The table lists ionisation energy and minimum direct gap for 18 films with (110) faces. All values were calculated with SCAN in VASP. Each crystal structure was first relaxed with r2SCAN, then used in these calculations.

| crystal | crystal structure | film | ionisation energy (eV) | minimum direct gap (eV) |
|---|---|---|---|---|
| ZrSeS(110) | Imma | 10.7 Å | 6.02 | 0.88 |
| ScAsO4(110) | I4_1/amd | 9.5 Å | 8.25 | 3.97 |
| ZnSnAs2(110) | I-42d | 10.3 Å | 5.04 | 0.57 |
| AlSb(110) | zinc blende | 6.6 Å | 5.13 | 0.62 |
| Mg2C(110) | antifluorite | 7.7 Å | 4.02 | 0.46 |
| Cd2Sn3O8(110) | C2/m | 10.9 Å | 7.00 | 1.45 |
| SiGeO4(110) | C222_1 | 15.0 Å | 8.64 | 4.99 |
| TiO2(110) | rutile | 6.5 Å | 7.87 | 2.75 |
| YN(110) | rock salt | 6.9 Å | 2.96 | 1.22 |
| SrCl2(110) | fluorite | 7.3 Å | 6.27 | 5.07 |
| CuInS2(110) | I-42d | 7.8 Å | 5.24 | 0.94 |
| BaSe(110) | rock salt | 6.9 Å | 3.65 | 1.42 |
| SrTe(110) | rock salt | 11.9 Å | 4.20 | 1.77 |
| NbN(110) | I4_1md | 7.1 Å | 2.79 | 0.22 |
| InAgSe2(110) | I-42d | 6.4 Å | 5.89 | 1.68 |
| ScInN2(110) | P4/mmm | 9.1 Å | 3.92 | 0.82 |
| GeO2(110) | I-42d | 7.2 Å | 8.44 | 2.85 |
| NaSbO2(110) | C2/c | 9.2 Å | 4.21 | 2.16 |

SrCl2(110) has the largest minimum direct gap in the table, at 5.07 eV. NbN(110) has the smallest minimum direct gap, at 0.22 eV. Look at minimum direct gap and ionisation energy side by side. A larger minimum direct gap usually comes with a higher ionisation energy. Take SrTe(110) and ZrSeS(110). SrTe(110) has the larger minimum direct gap, 1.77 eV against 0.88 eV. But its ionisation energy is lower, 4.20 eV against 6.02 eV. The same happens with YN(110) and ZnSnAs2(110). Here YN(110) has a larger minimum direct gap (1.22 eV, compared with 0.57 eV for ZnSnAs2(110)). Its ionisation energy, however, is lower. The values are 2.96 eV for YN(110) and 5.04 eV for ZnSnAs2(110). Compare SiGeO4(110) with SrCl2(110). Their minimum direct gap values, 4.99 eV and 5.07 eV, nearly match. Their ionisation energy values, 8.64 eV and 6.27 eV, clearly do not. Of the crystals listed, 6 contain oxygen. On average their minimum direct gap is 3.03 eV, against 1.31 eV for the rest.